Here we compare 10 tin vacancies by their outward shift of the neighbours and maximum shift of a host atom. All values come from calculations with GFN1-xTB in tblite.

\begin{tabular}{lrrrr}
\hline
crystal & crystal structure & defect & mean outward shift of neighbours (Å) & max. shift of a host atom (Å) \\
\hline
Ge7Sn & I-42m & Sn vacancy, cell of 31 atoms & -0.20 & 0.21 \\
Ge11Sn5 & Pmm2 & Sn vacancy (site 1 of 3), cell of 31 atoms & -0.19 & 0.24 \\
Ge4Sn & Imm2 & Sn vacancy, cell of 29 atoms & -0.24 & 0.28 \\
Ge5Sn & Cm & Sn vacancy (site 1 of 2), cell of 35 atoms & -0.29 & 0.38 \\
SiGe6Sn5 & P3m1 & Sn vacancy (site 1 of 5), cell of 35 atoms & -0.36 & 0.40 \\
Si3Ge4Sn & Amm2 & Sn vacancy, cell of 31 atoms & -0.31 & 0.41 \\
Si2Ge3Sn & P3m1 & Sn vacancy, cell of 23 atoms & -0.32 & 0.48 \\
Si3Sn & R3 & Sn vacancy (site 3 of 3), cell of 23 atoms & -0.54 & 1.29 \\
SiGe2Sn & Cm & Sn vacancy (site 2 of 3), cell of 35 atoms & -0.73 & 2.24 \\
Si4Ge5Sn3 & P3m1 & Sn vacancy (next to 3 Ge and 1 Si), cell of 35 atoms & -0.71 & 2.28 \\
\hline
\end{tabular}

The outward shift of the neighbours and the maximum shift of a host atom tend to move in opposite directions: a larger outward shift of the neighbours usually comes with a smaller maximum shift of a host atom. The Sn vacancy in Ge11Sn5 runs against this tendency: its outward shift of the neighbours is larger than that of the Sn vacancy in Ge7Sn (−0.19 Å against −0.20 Å), yet its maximum shift of a host atom is larger (0.24 Å against 0.21 Å). The mean maximum shift of a host atom is 1.18 Å among the 6 crystals that contain silicon, compared with 0.28 Å among the others. The maximum shift of a host atom ranges from 0.21 Å for the Sn vacancy in Ge7Sn to 2.28 Å for the Sn vacancy in Si4Ge5Sn3.